Calculations with LDA in FLEUR MaX-R8.1 provided the band gaps of the 9 crystals that contain bromine collected in the following table. Prior to these calculations, the structures were relaxed with rev-vdW-DF2. The mean atomic mass follows from the formula of each compound and is included for reference, not as a calculated result.

| crystal | structure | band gap (eV) | mean atomic mass (u) |
|---|---|---|---|
| BiBr3 | P2_1/c | 2.51 | 112.2 |
| PdBr2 | C2/c | 0.41 | 88.7 |
| RuWP2Br2 | P-6m2 | 0.00 | 84.4 |
| Cr2PIBr2 | Pmm2 | 0.00 | 70.3 |
| GePbPBr | Pmn2_1 | 0.40 | 97.7 |
| Cr2BiIBr2 | Pmm2 | 0.00 | 99.9 |
| SnIBr | P3m1 | 1.75 | 108.5 |
| PbIBr | P3m1 | 2.18 | 138.0 |
| NbMnBr6 | P-31m | 0.00 | 78.4 |

Taken as a group, the 3 crystals that contain phosphorus reach a mean band gap of 0.13 eV. The mean for the rest of the table is 1.14 eV. A larger band gap is, for the most part, accompanied by a higher mean atomic mass. A counterexample is provided by PdBr2 and Cr2BiIBr2. With a band gap of 0.41 eV, PdBr2 exceeds the 0.00 eV of Cr2BiIBr2 in this respect, yet its mean atomic mass is lower: 88.7 u, as opposed to 99.9 u for Cr2BiIBr2.